# Calculated c-axis Drude plasma energy, mean nearest-neighbour distance, basal-plane product of resistivity and mean free path and formation energy of crystals of space group P4/nmm

For 6 crystals of space group P4/nmm, the c-axis Drude plasma energy, mean nearest-neighbour distance, basal-plane product of resistivity and mean free path and formation energy given here were calculated with PBE, using VASP 6.6.1.

| crystal | c-axis Drude plasma energy (eV) | mean nearest-neighbour distance (Å) | basal-plane product of resistivity and mean free path (×10⁻¹⁶ Ω m²) | formation energy (eV/atom) |
|---|---|---|---|---|
| PdIrGe | 3.802 | 2.45 | 10.060 | -0.24 |
| NiPdGe | 3.080 | 2.42 | 26.543 | -0.45 |
| CuIr | 4.661 | 2.60 | 9.518 | 0.06 |
| ZrCd | 4.338 | 3.12 | 11.587 | -0.12 |
| TaMo | 6.968 | 2.77 | 7.025 | -0.13 |
| TaNb | 8.191 | 2.87 | 4.634 | 0.00 |

Taken as a whole, the table shows a tendency for the c-axis Drude plasma energy to be higher in crystals whose mean nearest-neighbour distance is larger. For ZrCd (mean nearest-neighbour distance 3.12 Å, c-axis Drude plasma energy 4.338 eV) and TaMo (mean nearest-neighbour distance 2.77 Å, c-axis Drude plasma energy 6.968 eV), the tendency fails: the larger mean nearest-neighbour distance belongs to ZrCd, yet its c-axis Drude plasma energy is lower. ZrCd shows the largest mean nearest-neighbour distance in the table (3.12 Å), while the smallest belongs to NiPdGe (2.42 Å).